# Calculated values of surface energy and minimum direct gap for films that contain aluminium

This table holds calculated values, not measured ones: the surface energy and minimum direct gap of 14 films that contain aluminium, obtained with PBEsol in VASP.

| crystal | crystal structure | film | surface energy (J/m²) | minimum direct gap (eV) |
|---|---|---|---|---|
| AlN(110) | zinc blende | 6.2 Å | 2.419 | 2.716 |
| LiAlO2(11-20) | R-3m | 11.2 Å | 2.212 | 3.618 |
| GaAlN2(100) | Pmn2_1 | 6.3 Å | 2.125 | 2.303 |
| AlGaIn2N4(11-20) | R3m | 6.7 Å | 1.464 | 0.956 |
| AlInO3(11-20) | R3c | 5.2 Å | 1.280 | 1.635 |
| AlAgO2(10-10) | P6_3/mmc | 12.5 Å | 1.003 | 1.936 |
| Al2SbAs(11-20) | P3m1 | 6.3 Å | 0.623 | 0.844 |
| AlInAsP(11-20) | P3m1 | 8.1 Å | 0.560 | 1.645 |
| AlIn2Sb2P(010) | Imm2 | 8.8 Å | 0.543 | 0.377 |
| GaAlSb2(010) | Pmc2_1 | 7.5 Å | 0.543 | 0.745 |
| AlIn2As3(100) | Imm2 | 4.2 Å | 0.520 | 1.705 |
| AlInSbAs(11-20) | P3m1 | 8.7 Å | 0.505 | 1.180 |
| LiAlS2(11-20) | P3m1 | 7.5 Å | 0.343 | 2.731 |
| LiAlH4(110) | P-43m | 11.3 Å | 0.164 | 3.654 |

Of all the crystals here, AlN(110) has the highest surface energy (2.419 J/m²), while LiAlH4(110) has the lowest (0.164 J/m²). Knowing the surface energy of a crystal in this table tells me little about its minimum direct gap. If I take the 3 crystals that contain nitrogen, their surface energies average 2.003 J/m². For the rest of the table the average is 0.754 J/m².